Calculated values (LDA+SOC, VASP) of the densities of states near the Fermi level for 10 crystals that contain titanium follow. Relaxation of the structures was done first, with PBEsol. Unlike the other columns, the mean atomic mass needs no calculation beyond the formula.

| crystal | structure | mean atomic mass (u) | DOS within 0.2 eV of the Fermi level (states/eV per atom) |
|---|---|---|---|
| TiTaAlRu | P4mm | 89 | 1.1 |
| TiTaAlMo | P4mm | 88 | 0.5 |
| TiTaAlRh | P4mm | 90 | 0.6 |
| Zr2TiN3 | P-3m1 | 45 | 0.3 |
| TiWSiGe | Pmm2 | 83 | 0.4 |
| TiCo3 | Cu3Au type | 56 | 1.4 |
| TiSe | NiAs type | 63 | 0.6 |
| Ti2Al5Co | P4/mmm | 36 | 0.7 |
| TiIrSi2 | Pmc2_1 | 74 | 0.6 |
| TiTaSiGe | Pmm2 | 82 | 0.5 |

The highest density of states near the Fermi level in the table belongs to TiCo3 (1.4 states/eV per atom), the lowest to Zr2TiN3 (0.3 states/eV per atom). In this table, mean atomic mass and density of states near the Fermi level show no clear relation. TiTaAlRu (mean atomic mass 89 u) and TiTaAlMo (mean atomic mass 88 u) are close in mean atomic mass but differ clearly in density of states near the Fermi level, 1.1 states/eV per atom against 0.5 states/eV per atom.